For this exercise we computed the densities of 16 crystals of space group C2/m with PET-OMat-S, using UPET 0.3.1, and collected the results in the following table. The column with the mean atomic mass is derived from the formula and does not come from the calculations.

| crystal | mean atomic mass (u) | density (g/cm³) |
|---|---|---|
| Ta6Mo | 168.8 | 15.7 |
| ZrTa2N3 | 82.5 | 12.2 |
| Ni2CuRu2 | 76.6 | 10.3 |
| Co2NiSn2S2 | 68.3 | 7.1 |
| TaMo3N4 | 65.6 | 10.6 |
| CrMo3N2 | 61.3 | 8.8 |
| Ge4C | 60.5 | 5.4 |
| MnCdS2 | 57.9 | 5.0 |
| Nb2VN3 | 46.5 | 7.6 |
| Si4Sn | 46.2 | 3.3 |
| CaTi2S4 | 37.7 | 3.1 |
| FeAuB8 | 33.9 | 6.7 |
| Ca3Nb2O8 | 33.4 | 3.6 |
| HfSi3O8 | 32.6 | 5.9 |
| Si7C | 26.1 | 2.3 |
| MgV2O6 | 24.7 | 3.0 |

On the whole, the density rises along with the mean atomic mass: where the mean atomic mass is higher, the density is usually higher too. Not every pair follows the trend. Compare Si4Sn and HfSi3O8: the mean atomic mass is 46.2 u for Si4Sn and 32.6 u for HfSi3O8, while the density is 3.3 g/cm³ and 5.9 g/cm³, so here the density is lower for the crystal whose mean atomic mass is higher. It may seem surprising that Si4Sn is less dense than HfSi3O8 while having heavier atoms. The explanation is the volume per atom, which is 23.0 Å³ for Si4Sn and only 9.1 Å³ for HfSi3O8. Density is mass over volume per atom, and the extra room more than makes up for the heavier atoms. If we split the table into the 3 crystals that contain tantalum and the remaining ones, the mean density is 12.8 g/cm³ for the first group and 5.5 g/cm³ for the second.